## Crystals of space group P6_3/mmc that contain arsenic and their elastic constant C11, elastic constant C13 and formation energy

Here are 10 crystals of space group P6_3/mmc that contain arsenic, and for each one we've got the elastic constant C11, elastic constant C13 and formation energy, computed with MACE-MPA-0 using MACE 0.3.16.

| crystal | C11 (GPa) | C13 (GPa) | formation energy (eV/atom) |
|---|---|---|---|
| KPbAs | 36.1 | 8.1 | -0.187 |
| Ca3BAsO3 | 131.1 | 21.5 | -2.461 |
| Sr3BAsO3 | 131.1 | 24.6 | -2.466 |
| CaInAs | 55.1 | 26.4 | -0.453 |
| Sr4Au3PtAs4 | 132.7 | 28.6 | -0.955 |
| Sr4AuPt3As4 | 148.6 | 33.4 | -1.001 |
| CsAsO2 | 126.2 | 36.1 | -0.968 |
| WAs2 | 173.4 | 105.9 | -0.054 |
| Nb2SiAs | 215.0 | 134.7 | -0.460 |
| Nb2BAs | 315.3 | 171.1 | -0.676 |

- There's a general trend here: the higher the elastic constant C13, the higher the elastic constant C11, more or less.
- It doesn't hold for CaInAs compared with Ca3BAsO3. Its elastic constant C13 is higher (26.4 GPa against 21.5 GPa), yet its elastic constant C11, at 55.1 GPa, is lower than that of Ca3BAsO3, at 131.1 GPa.
- CsAsO2 and Sr4Au3PtAs4 don't follow it either: CsAsO2 has the higher elastic constant C13, 36.1 GPa to 28.6 GPa for Sr4Au3PtAs4, but an elastic constant C11 of 126.2 GPa, which is lower than the 132.7 GPa of Sr4Au3PtAs4.
- The highest elastic constant C13 in the table belongs to Nb2BAs, at 171.1 GPa, and the lowest to KPbAs, at 8.1 GPa.